Below are the density and mean nearest-neighbour distance for 10 crystals of three elements. I computed every value with PET-OMAD-S in UPET.

| crystal | density (g/cm³) | mean nearest-neighbour distance (Å) |
|---|---|---|
| La3Zn2Ag (P-3m1) | 7.10 | 3.183 |
| ZrTaSi4 (F222) | 7.01 | 2.595 |
| Al4Ru3Os (Im-3m) | 9.44 | 2.580 |
| Cu3PSe4 (Pmn2_1) | 5.60 | 2.312 |
| Y2Sc5N7 (C2/m) | 4.93 | 2.245 |
| Mg2Zn3O5 (R-3m) | 5.63 | 2.118 |
| AlIn3N4 (Cm) | 6.28 | 2.023 |
| Li8TiO6 (R-3) | 2.70 | 1.920 |
| Si6GeC5 (Cm) | 3.55 | 1.920 |
| Si2SnC3 (P3m1) | 4.69 | 1.823 |

The density and the mean nearest-neighbour distance tend to rise together in this table, although a few rows break the pattern. AlIn3N4 and Cu3PSe4 do not fit the trend: density 6.28 g/cm³ against 5.60 g/cm³, yet mean nearest-neighbour distance 2.023 Å against 2.312 Å, so the mean nearest-neighbour distance of AlIn3N4 is smaller. The density runs from 2.70 g/cm³ for Li8TiO6 up to 9.44 g/cm³ for Al4Ru3Os.